Young's modulus, mean nearest-neighbour distance and bulk modulus of crystals that contain cobalt

Collected below are 10 crystals that contain cobalt and their Young's modulus, mean nearest-neighbour distance and bulk modulus, each value the result of an EAM calculation in LAMMPS.

```
crystal      structure  Young's modulus (GPa)  mean nearest-neighbour distance (Å)  bulk modulus (GPa)
CoW          CsCl type                    250                                 2.61              260.99
Ta3AlCo8          C2/m                    173                                 2.56              206.70
Fe2Co7Pt          P3m1                    142                                 2.50              174.12
Fe2Co2Ni3Pt       P4mm                    155                                 2.50              171.31
Fe3Co4Ni4Pt       Pmm2                    154                                 2.50              168.04
FeCo2Pd           P2/m                    145                                 2.59              165.79
Fe2Co3Ni3       Pmc2_1                    161                                 2.50              160.21
Fe2CoNi5        P4/mmm                    177                                 2.50              159.88
FeCo3Ni3Pd2       P31m                    147                                 2.52              157.85
Fe3CoNi5Pd3       Pmm2                    140                                 2.55              151.33
```

No clear pattern links mean nearest-neighbour distance and bulk modulus among these crystals. Not every crystal listed here is guaranteed to be makeable. Calculations of this kind cannot settle that, and some exist only on paper.